Results for crystals that contain cobalt: elastic constant C11, formation energy and mean nearest-neighbour distance

This table lists the elastic constant C11, formation energy and mean nearest-neighbour distance of 9 crystals that contain cobalt. All values were calculated with HSE06 in the unnamed code.

```
crystal      structure  C11 (GPa)  formation energy (eV/atom)  mean nearest-neighbour distance (Å)
CoPtF6             R-3       57.6                      -1.901                               1.9468
CoPtCl6            R-3       57.2                      -0.727                               2.3485
CoPtBr6            R-3       48.4                      -0.544                               2.5045
TiAl5Co         P4/mmm      255.2                      -0.399                               2.5071
CoPt3       Cu3Au type      285.1                      -0.387                               2.7449
AlGa2Co2         P-3m1      260.4                      -0.084                               2.3955
Al2Co     antifluorite      208.4                      -0.079                               2.4207
CoSn            P6/mmm      265.8                       0.165                               2.5704
CoMo2           I4/mcm      473.1                       0.353                               2.4733
```

In most cases a higher formation energy goes with a higher elastic constant C11. Take CoPtBr6 and CoPtF6. The formation energy of CoPtBr6 is higher, -0.544 eV/atom against -1.901 eV/atom. But its elastic constant C11 is lower, 48.4 GPa against 57.6 GPa.

Compare Al2Co with CoPt3 as well. For Al2Co, the formation energy is higher: -0.079 eV/atom against -0.387 eV/atom. The elastic constant C11 of Al2Co is lower all the same, with 208.4 GPa against 285.1 GPa. Here is a group series: CoPtF6 57.6 GPa, CoPtCl6 57.2 GPa, CoPtBr6 48.4 GPa. Only one element is swapped, each time for the next one down. The elastic constant C11 decreases at each step.